Values of maximum zone-centre phonon frequency without LO shift and transverse speed of sound are given for 8 crystals of space group Amm2. They were obtained from rigid-ion Morse calculations run in LAMMPS. The column of mean atomic mass is obtained directly from the composition.

\begin{tabular}{lrrr}
\hline
crystal & max. phonon at Γ, no LO shift (cm⁻¹) & mean atomic mass (u) & transverse speed of sound (km/s) \\
\hline
BaCaSn2O6 & 785.60 & 51 & 3.7 \\
ZnSiO3 & 960.59 & 28 & 3.9 \\
BaSiO3 & 852.71 & 43 & 3.1 \\
Li8TiGeO8 & 863.00 & 17 & 3.8 \\
Ba3SrSn2O8 & 818.23 & 62 & 2.8 \\
MgZnSn4O10 & 833.76 & 45 & 3.5 \\
Sr2ZrSnO6 & 917.68 & 48 & 4.1 \\
MgTiGeO5 & 893.06 & 28 & 4.4 \\
\hline
\end{tabular}

The table shows a broad positive relation between maximum zone-centre phonon frequency without LO shift and transverse speed of sound: a higher maximum zone-centre phonon frequency without LO shift usually accompanies a higher transverse speed of sound. Counter to this, ZnSiO3 combines a higher maximum zone-centre phonon frequency without LO shift than MgTiGeO5 (960.59 cm⁻¹ against 893.06 cm⁻¹) with a lower transverse speed of sound (3.9 km/s against 4.4 km/s).

The transverse speed of sound is highest for MgTiGeO5 and lowest for Ba3SrSn2O8, at 4.4 km/s and 2.8 km/s respectively. Averaged over the 3 crystals that contain barium, the transverse speed of sound is 3.2 km/s. The average over the others is 3.9 km/s.